## The density, band gap and effective electron mass of crystals that contain oxygen

Below are calculated values of the density, band gap and effective electron mass for 8 crystals that contain oxygen. The method is PBEsol+U, and the program is VASP.

| crystal | structure | density (g/cm³) | band gap (eV) | electron mass (mₑ) |
|---|---|---|---|---|
| SnSiO4 | F-43m | 2.61 | 3.0 | 0.49 |
| Si3GeO8 | P2/m | 4.76 | 3.7 | 0.46 |
| HfSi2SnO8 | Immm | 6.63 | 2.5 | 0.34 |
| Mg5ZnO6 | C2/m | 4.21 | 4.0 | 0.33 |
| TiSnPb2O6 | I4mm | 8.63 | 2.4 | 0.32 |
| Mg3Zn2O5 | I4/mmm | 5.09 | 2.8 | 0.28 |
| Sr2ZnTeO6 | Fm-3m | 6.34 | 1.4 | 0.25 |
| In6WO12 | R-3 | 7.53 | 2.0 | 0.24 |

The table shows a link between the two properties. A larger effective electron mass mostly comes with a larger band gap. Compare SnSiO4 with Mg5ZnO6. The effective electron mass is larger for SnSiO4 (0.49 mₑ) than for Mg5ZnO6 (0.33 mₑ). Still, the band gap of SnSiO4 is smaller, at 3.0 eV against 4.0 eV. The mean effective electron mass is 0.43 mₑ for the 3 crystals that contain silicon. It is 0.28 mₑ for the remaining crystals. The effective electron mass is largest for SnSiO4, with 0.49 mₑ. It is smallest for In6WO12, with 0.24 mₑ. Whether each crystal can be made is not settled by such calculations. Some of them exist only on paper.